Table of change in volume per atom, distance to the site's neighbours and substitution energy for aluminium-doped crystals

Listed here are change in volume per atom, distance to the site's neighbours and substitution energy for 8 aluminium-doped crystals. The values were obtained from calculations with MACE-MPA-0 in MACE 0.3.16.

```
crystal   crystal structure                      defect  change in volume (%)  mean distance to neighbours (Å)  substitution energy (eV)
MgScGaO4                R3m  Al-doped, cell of 28 atoms                  -0.1                           1.8122                     -0.55
MgZnO2                 P3m1  Al-doped, cell of 32 atoms                  -0.1                           1.8150                     -2.69
NbSiC2               P6_3mc  Al-doped, cell of 32 atoms                   0.3                           2.0456                      0.03
Sc4GaN5                R-3m  Al-doped, cell of 40 atoms                  -0.4                           2.1302                     -2.05
ZrSiC2                  R3m  Al-doped, cell of 28 atoms                   1.4                           2.1938                     -0.05
SiGe4Sn3              P-43m  Al-doped, cell of 32 atoms                  -0.8                           2.5091                     -0.07
Cr3Si                 Pm-3n  Al-doped, cell of 32 atoms                   1.0                           2.5474                      1.10
MgZn6Te7                R3m  Al-doped, cell of 42 atoms                  -0.2                           2.6811                      0.49
```

At the top of the range in substitution energy stands Al-doped Cr3Si with 1.10 eV. At the bottom stands Al-doped MgZnO2 with -2.69 eV. In general, the substitution energy is higher where the distance to the site's neighbours is larger. One exception is given by Al-doped SiGe4Sn3 and Al-doped NbSiC2, with values of distance to the site's neighbours of 2.5091 Å and 2.0456 Å and values of substitution energy of -0.07 eV and 0.03 eV. Here the crystal with the larger distance to the site's neighbours, Al-doped SiGe4Sn3, has the lower substitution energy. Among the listed crystals, 4 contain silicon. Their mean substitution energy is 0.25 eV, compared with -1.20 eV for the rest. Values of substitution energy of -0.55 eV for Al-doped MgScGaO4 and -2.69 eV for Al-doped MgZnO2 are found, despite nearly equal values of distance to the site's neighbours of 1.8122 Å and 1.8150 Å. Defect energies are given for neutral defects, with atoms exchanged with the pure elements.